This update covers 6 point defects in crystals that contain nitrogen, with the density of states near the Fermi level and maximum atomic spin moment of each calculated with r2SCAN in VASP.

| crystal | crystal structure | defect | DOS within 0.4 eV of the Fermi level (states/eV per atom) | max. spin moment of an atom (μB) |
|---|---|---|---|---|
| ZrTi2N3 | Immm | 10% Mn | 0.373 | 4.1 |
| NbMoN2 | P-6m2 | Mn-doped, cell of 36 atoms | 0.363 | 4.1 |
| Mn3N2 | I4/mmm | O-doped, cell of 40 atoms | 0.314 | 3.9 |
| TiTa3W2N6 | P3m1 | 5.56% P | 0.303 | 0.4 |
| Ti2CrN3 | P-3m1 | 12.5% W | 0.297 | 2.7 |
| MgMnMo2N4 | P-3m1 | 25% C | 0.160 | 3.6 |

Splitting the table, we find a mean maximum atomic spin moment of 2.4 μB for the 3 crystals that contain titanium and 3.9 μB for the others. As a rough rule here, the higher the density of states near the Fermi level, the larger the maximum atomic spin moment. Compare TiTa3W2N6 with 5.56% P with MgMnMo2N4 with 25% C. The density of states near the Fermi level is higher for TiTa3W2N6 with 5.56% P (0.303 states/eV per atom against 0.160 states/eV per atom), but the maximum atomic spin moment of TiTa3W2N6 with 5.56% P is smaller (0.4 μB against 3.6 μB).